**Calculated mean nearest-neighbour distance and formation energy of crystals that contain hafnium**

Calculated mean nearest-neighbour distance and formation energy are tabulated for 14 crystals that contain hafnium. Calculations were done with PBEsol in VASP. The mean atomic mass is given by the chemical formula alone and was not calculated.

| crystal | mean nearest-neighbour distance (Å) | mean atomic mass (u) | formation energy (eV/atom) |
|---|---|---|---|
| HfTaSi2 (Pmmn) | 2.6191 | 103.9 | -0.43 |
| HfTa2W2MoC6 (Pm) | 2.1664 | 89.7 | -0.34 |
| Zr2Hf2TeSe3S4 (P1) | 2.4508 | 86.0 | -1.00 |
| Hf3S3N2 (P-62m) | 2.3995 | 82.5 | -0.80 |
| HfTaNb2N4 (R-3m) | 2.1940 | 75.2 | -1.38 |
| HfTiTa4Nb4C10 (P2/m) | 2.2096 | 72.1 | -0.73 |
| HfSnO3 (cubic perovskite) | 2.2167 | 69.0 | -2.53 |
| CeHfO4 (P4/nmm) | 2.2391 | 63.8 | -3.53 |
| HfTiCO (R3m) | 2.1765 | 63.6 | -1.88 |
| HfMnCu2S4 (I-42m) | 2.3045 | 61.1 | -0.74 |
| Hf2CN4 (P-3m1) | 1.7121 | 60.7 | -1.26 |
| Zr2HfSiC4 (P3m1) | 2.0655 | 54.6 | -0.15 |
| Sr3CaHf2Sn2O12 (P-4) | 2.1520 | 54.5 | -2.93 |
| HfSi3O8 (Pmmm) | 1.8092 | 32.6 | -2.83 |

A tendency is seen: as the mean atomic mass rises, the mean nearest-neighbour distance mostly rises with it. The trend is not followed by HfTa2W2MoC6 and HfMnCu2S4. The mean atomic mass of HfTa2W2MoC6 is higher (89.7 u, against 61.1 u for HfMnCu2S4), while the mean nearest-neighbour distance of HfTa2W2MoC6, at 2.1664 Å, is smaller than the 2.3045 Å of HfMnCu2S4. Similar mean atomic mass does not imply similar mean nearest-neighbour distance, as shown by HfMnCu2S4 (61.1 u, 2.3045 Å) and Hf2CN4 (60.7 u, 1.7121 Å). Whether each of these crystals can be made is not shown by such calculations, and some are known only on paper.